Computed density of states near the Fermi level, density, mean nearest-neighbour distance and formation energy of crystals that contain zirconium

The table lists the density of states near the Fermi level, density, mean nearest-neighbour distance and formation energy of 10 crystals that contain zirconium, calculated with PBE in CP2K.

| crystal | structure | DOS within 0.2 eV of the Fermi level (states/eV per atom) | density (g/cm³) | mean nearest-neighbour distance (Å) | formation energy (eV/atom) |
|---|---|---|---|---|---|
| ZrHfC2 | R-3m | 0.1 | 9.51 | 2.33 | −1.0096 |
| Zr2HfCN2 | I4mm | 0.3 | 8.98 | 2.29 | −1.6086 |
| ZrTaC2 | Pmmm | 0.4 | 9.56 | 2.26 | 0.1115 |
| Zr4HgGeC2 | P-6m2 | 0.5 | 7.82 | 2.49 | −0.7686 |
| ZrNb3Si4 | Pm | 0.6 | 6.20 | 2.54 | −0.6494 |
| ZrWC2 | P-6m2 | 0.7 | 10.58 | 2.24 | −0.1523 |
| ZrHf | P-3m1 | 0.9 | 9.71 | 3.15 | −0.0195 |
| ZrTi | P-3m1 | 1.1 | 5.65 | 2.95 | 0.0495 |
| Zr2HfGa | Heusler | 1.3 | 8.71 | 2.99 | −0.1446 |
| ZrTa | P4/mmm | 1.6 | 10.99 | 2.92 | 0.2221 |

ZrTa has the highest formation energy in the table, at 0.2221 eV/atom, and Zr2HfCN2 the lowest, at −1.6086 eV/atom. A higher density of states near the Fermi level usually goes with a higher formation energy in this set. ZrWC2 and ZrTaC2 go the other way. ZrWC2 has the higher density of states near the Fermi level, 0.7 states/eV per atom against 0.4 states/eV per atom, and still its formation energy is lower, −0.1523 eV/atom against 0.1115 eV/atom.